### Screening of crystals of space group R3m: minimum optical phonon frequency, lattice parameter a and longitudinal speed of sound

Calculations with PBE+D3 in CP2K 2026.2 provided the minimum optical phonon frequency, lattice parameter a and longitudinal speed of sound of 8 crystals of space group R3m, which are presented in the following table. It should be added that the mean atomic mass follows from the formula alone and is not an outcome of the calculations.

| crystal | min. optical phonon at Γ (cm⁻¹) | a (Å) | longitudinal speed of sound (km/s) | mean atomic mass (u) |
|---|---|---|---|---|
| Cd5Hg2TeS6 | 15.00 | 4.237 | 3.57 | 92 |
| Ga3In2As4P | 37.71 | 4.138 | 4.55 | 77 |
| InAlSb2 | 38.52 | 4.520 | 4.00 | 96 |
| AlBSbAs | 78.91 | 3.874 | 5.70 | 59 |
| GaBSbAs | 79.94 | 3.881 | 5.25 | 69 |
| Al2AsP | 89.94 | 3.954 | 6.70 | 40 |
| SiSnC2 | 124.62 | 3.339 | 7.12 | 43 |
| GaBP2 | 142.40 | 3.526 | 7.60 | 36 |

Of all entries, GaBP2 has the highest longitudinal speed of sound and Cd5Hg2TeS6 the lowest longitudinal speed of sound, at 7.60 km/s and 3.57 km/s respectively. The data suggest a general tendency: where the minimum optical phonon frequency is higher, the longitudinal speed of sound is usually higher too. InAlSb2 and Ga3In2As4P go against this tendency. InAlSb2 has the higher minimum optical phonon frequency of the two (38.52 cm⁻¹ against 37.71 cm⁻¹). Yet its longitudinal speed of sound is lower: 4.00 km/s against 4.55 km/s.